## Worked example: density and volume per atom of crystals of two elements

Using VASP at the PBE level, we computed the density and volume per atom of 15 crystals of two elements. The table collects these results. The column with the mean atomic mass comes straight from the formula, not from the calculations.

| crystal | structure | mean atomic mass (u) | density (g/cm³) | volume per atom (Å³) |
|---|---|---|---|---|
| Ca3S | P-6m2 | 38.07 | 1.9 | 33.19 |
| CaO | P3_212 | 28.04 | 2.7 | 16.94 |
| GeCl5 | F-43m | 41.65 | 3.1 | 22.18 |
| Si2N | Cmmm | 23.39 | 3.4 | 11.36 |
| BaTe | zinc blende | 132.47 | 3.6 | 60.64 |
| MoSi4 | C2/m | 41.66 | 4.2 | 16.35 |
| PtB10 | P-62m | 27.56 | 4.5 | 10.24 |
| MnO2 | Pnnm | 28.98 | 5.1 | 9.48 |
| NiGe2 | Pn-3m | 67.98 | 5.1 | 21.95 |
| SiGe6 | Cmmm | 66.27 | 5.5 | 20.16 |
| Ge5As | F-43m | 73.01 | 6.0 | 20.14 |
| Mo3N4 | Pm-3m | 49.13 | 7.7 | 10.62 |
| BeTl2 | Pn-3m | 139.26 | 8.2 | 28.35 |
| Sm3Ta | Pm-3n | 158.01 | 9.2 | 28.52 |
| Hg2O | CdI2 type | 139.06 | 12.7 | 18.16 |

Of the crystals in the table, Hg2O has the highest density, 12.7 g/cm³, and Ca3S has the lowest, 1.9 g/cm³. Crystals with a higher density mostly have a higher mean atomic mass as well, although this is a tendency rather than a strict rule. PtB10 and GeCl5 go against this. The density is higher for PtB10 (4.5 g/cm³) than for GeCl5 (3.1 g/cm³), whereas the mean atomic mass of PtB10, 27.56 u, is lower than that of GeCl5, 41.65 u. Compared with PtB10, the crystal GeCl5 has heavier atoms but is still less dense. Its atoms take up more room, 22.18 Å³ against 10.24 Å³ per atom. With density equal to mean atomic mass divided by volume per atom, the larger volume explains the difference completely.

With PBE, volumes are usually a little larger than measured, so the densities are a little too low.